MACE was used with MACE-MPA-0 to calculate the minimum optical phonon frequency, maximum zone-centre phonon frequency without LO shift and volume per atom of the 14 crystals of space group I4/mmm tabulated below. The column giving mean atomic mass is obtained from each formula and is not an outcome of the calculations.

| crystal | min. optical phonon at Γ (cm⁻¹) | max. phonon at Γ, no LO shift (cm⁻¹) | volume per atom (Å³) | mean atomic mass (u) |
|---|---|---|---|---|
| In3Te2S | -67.5 | 168 | 29.0 | 105.3 |
| HoIr2Sn2 | 64.2 | 239 | 21.2 | 157.4 |
| HoOs2Ge2 | 65.5 | 258 | 18.0 | 138.1 |
| CdFe4P4S | -221.0 | 600 | 18.0 | 49.2 |
| K2PdF4 | 72.8 | 448 | 17.9 | 37.2 |
| Nb2WMo2 | 95.4 | 264 | 16.7 | 112.3 |
| Al2Cu | 139.4 | 231 | 14.6 | 39.2 |
| PtRu2 | 102.6 | 215 | 14.6 | 132.4 |
| WSi2 | 243.3 | 407 | 13.5 | 80.0 |
| V7Ir | 124.4 | 256 | 13.5 | 68.6 |
| NiCuIr2 | 105.7 | 226 | 13.0 | 126.7 |
| Zr2Hf3N5 | 73.8 | 453 | 11.9 | 78.8 |
| ZrTa7C8 | 105.6 | 652 | 11.4 | 90.9 |
| Mg4ZnO5 | 125.4 | 558 | 9.8 | 24.3 |

Across the set, volume per atom ranges from 9.8 Å³ for Mg4ZnO5 to 29.0 Å³ for In3Te2S. Sorting the table by volume per atom shows that the minimum optical phonon frequency is mostly lower where the volume per atom is larger, though not in every case. One counter-example is Al2Cu, whose volume per atom of 14.6 Å³ is larger than the 11.9 Å³ of Zr2Hf3N5. Even so, its minimum optical phonon frequency is higher, at 139.4 cm⁻¹ compared with 73.8 cm⁻¹. In the phonon frequency table, a negative entry stands for an imaginary frequency. Such a frequency means that the structure is unstable in the form given.